**Crystals of space group Pnma: lattice parameter b and mean nearest-neighbour distance**

The table lists lattice parameter b and mean nearest-neighbour distance for 7 crystals of space group Pnma, calculated with revTPSS in VASP 6.6.1. The mean atomic mass depends only on the formula of a crystal and is therefore not part of the calculated results.

```
crystal	b (Å)	mean atomic mass (u)	mean nearest-neighbour distance (Å)
ZrTe	3.7291	109.4	2.869
PtSi	3.5900	111.6	2.429
TiSi	3.6232	38.0	2.467
SiO2	3.5508	20.0	1.659
GeS	3.6616	52.3	2.433
ZrO2	4.0358	41.1	2.006
TiO2	3.7734	26.6	1.851
```

The largest lattice parameter b in the table belongs to ZrO2 (4.0358 Å), the smallest to SiO2 (3.5508 Å). Sorting the crystals by mean nearest-neighbour distance does not bring any clear order into their lattice parameters b. The 3 crystals that contain silicon have a mean lattice parameter b of 3.5880 Å, compared with 3.8000 Å for the others.